## Crystals of space group I4/mcm that contain silver: formation energy, lattice parameter a and density

Below are the formation energy, lattice parameter a and density of 6 crystals of space group I4/mcm that contain silver. None of these numbers are measured. They come from PBEsol calculations done in GPAW. Unlike the other columns, the mean atomic mass does not depend on the calculations. It is given by the formula.

| crystal | formation energy (eV/atom) | a (Å) | mean atomic mass (u) | density (g/cm³) |
|---|---|---|---|---|
| CsAgF3 | -1.87 | 6.306 | 59.55 | 5.73 |
| GaAgTe2 | 0.03 | 8.452 | 108.20 | 7.14 |
| Zn2Ag | 0.12 | 6.070 | 79.54 | 8.03 |
| In2Ag | -0.05 | 6.809 | 112.50 | 8.65 |
| Co2Ag | 0.80 | 5.717 | 75.25 | 9.01 |
| AgAu2 | 0.20 | 6.392 | 167.27 | 15.39 |

- Co2Ag has the highest formation energy, at 0.80 eV/atom, while CsAgF3 has the lowest, at -1.87 eV/atom.
- In most cases, a crystal whose density is higher also has a formation energy that is higher.
- The trend does not hold everywhere. In2Ag has a higher density than GaAgTe2 (8.65 g/cm³ vs. 7.14 g/cm³), and still its formation energy (-0.05 eV/atom) is lower than that of GaAgTe2 (0.03 eV/atom).